**Crystals of space group R3m that contain fluorine: band gap, density and mean nearest-neighbour distance**

The band gap, density and mean nearest-neighbour distance in this table come from PBE+D3(BJ) calculations in VASP and cover 8 crystals of space group R3m that contain fluorine. Mean atomic masses are not from the calculations but from the formulas. Compared with measured band gaps, those from PBE+D3(BJ) are usually smaller. Not every crystal here is known to be makeable. Calculations like these don't answer that question, and some of the crystals exist only on paper.

```json
[
  {"crystal": "H6CNF", "band gap (eV)": 6.2, "mean atomic mass (u)": 5.7, "density (g/cm³)": 1.1, "mean nearest-neighbour distance (Å)": 1.14},
  {"crystal": "LiYH2F2", "band gap (eV)": 3.5, "mean atomic mass (u)": 22.6, "density (g/cm³)": 3.1, "mean nearest-neighbour distance (Å)": 2.20},
  {"crystal": "NaLuH2F2", "band gap (eV)": 4.2, "mean atomic mass (u)": 39.7, "density (g/cm³)": 5.1, "mean nearest-neighbour distance (Å)": 2.18},
  {"crystal": "ScAuH2F2", "band gap (eV)": 0.0, "mean atomic mass (u)": 47.0, "density (g/cm³)": 5.8, "mean nearest-neighbour distance (Å)": 1.93},
  {"crystal": "MoAsF", "band gap (eV)": 1.1, "mean atomic mass (u)": 63.3, "density (g/cm³)": 6.6, "mean nearest-neighbour distance (Å)": 2.31},
  {"crystal": "InCuNF", "band gap (eV)": 0.0, "mean atomic mass (u)": 52.8, "density (g/cm³)": 6.8, "mean nearest-neighbour distance (Å)": 2.26},
  {"crystal": "InAgNF", "band gap (eV)": 0.0, "mean atomic mass (u)": 63.9, "density (g/cm³)": 7.2, "mean nearest-neighbour distance (Å)": 2.34},
  {"crystal": "InAuNF", "band gap (eV)": 0.0, "mean atomic mass (u)": 86.2, "density (g/cm³)": 9.3, "mean nearest-neighbour distance (Å)": 2.31}
]
```

The largest mean nearest-neighbour distance in the table belongs to InAgNF (2.34 Å), the smallest to H6CNF (1.14 Å). I see a general tendency for a higher mean atomic mass to go with a larger mean nearest-neighbour distance. ScAuH2F2 does not fit the trend. Compared with LiYH2F2, its mean atomic mass is higher (47.0 u against 22.6 u), while its mean nearest-neighbour distance is smaller (1.93 Å against 2.20 Å). Down the group there is no simple trend in mean nearest-neighbour distance: InCuNF 2.26 Å, InAgNF 2.34 Å, InAuNF 2.31 Å.